### Results for crystals that contain cobalt: formation energy, maximum atomic spin moment and volume per atom

The table lists the formation energy, maximum atomic spin moment and volume per atom of 9 crystals that contain cobalt, calculated with PBE in Quantum ESPRESSO 7.5.

\begin{tabular}{lrrrr}
\hline
crystal & structure & formation energy (eV/atom) & max. spin moment of an atom (μB) & volume per atom (Å³) \\
\hline
Co2NiAg & P4/mmm & 0.34 & 1.862 & 12.643 \\
Mn3CoN & R3m & 0.23 & 1.386 & 10.870 \\
Co2AgIr & P3m1 & 0.21 & 1.852 & 13.690 \\
Co2NiCu & Pmm2 & 0.09 & 1.780 & 11.155 \\
LiCo3C & Pm-3m & 0.06 & 0.721 & 10.264 \\
Fe3CoNi5Pd3 & Pmm2 & -0.06 & 3.086 & 12.380 \\
TiCo2 & cubic Laves & -0.28 & 0.874 & 12.320 \\
Hf2CoPd & Heusler & -0.45 & 0.000 & 17.079 \\
LiCo7O8 & R-3m & -0.78 & 2.530 & 9.200 \\
\hline
\end{tabular}

The formation energy is highest for Co2NiAg, at 0.34 eV/atom, and lowest for LiCo7O8, at -0.78 eV/atom. The volume per atom does not follow the formation energy in any clear way here.